Each row of the table below is one of 8 crystals of space group Pm that contain phosphorus. The columns give the band gap and volume per atom, which we calculated with r2SCAN in the unnamed plane-wave code.

```
crystal      band gap (eV)  volume per atom (Å³)
Ga2SbP                 0.6                  24.2
CuAgGe2P2S2            0.0                  20.1
Al7GaP8                2.1                  20.5
Al3GaP4                2.0                  20.5
Si3GeSn2P8             0.0                  22.7
TaNb3PN3               0.0                  12.1
In6SbAs3P2             0.0                  28.6
Ga7BP8                 1.3                  19.0
```

Sorting the crystals by band gap did not put the volume per atom in any clear order. The 4 crystals that contain gallium had a mean band gap of 1.5 eV. For the other crystals the mean was 0.0 eV.